This record gives calculated maximum atomic spin moments for 8 crystals of four elements. The calculations were run in SIESTA with optB88-vdW. The crystal structures had been relaxed with LDA beforehand. No calculation was needed for the mean atomic mass, which followed from the formula.

| crystal | structure | max. spin moment of an atom (μB) | mean atomic mass (u) |
|---|---|---|---|
| MnFe2Ni2Pd3 | Pmmm | 2.8 | 75 |
| MgMn2BiSb | P3m1 | 1.4 | 93 |
| Fe2Ni2Pd3Ir | Pmmm | 3.1 | 93 |
| Li2FeNi3O8 | R-3m | 1.2 | 27 |
| CaMn2BiSb | P3m1 | 3.5 | 96 |
| BaMn2BiSb | P3m1 | 3.7 | 116 |
| SrMn2BiSb | P3m1 | 3.6 | 106 |
| Fe2CoNi2Pd3 | Pmmm | 3.0 | 76 |

In most cases, the crystals with the higher mean atomic mass also showed the larger maximum atomic spin moment. MgMn2BiSb and Fe2CoNi2Pd3 went against this trend. MgMn2BiSb had the higher mean atomic mass of the two (93 u against 76 u), yet its maximum atomic spin moment was smaller: 1.4 μB against 3.0 μB.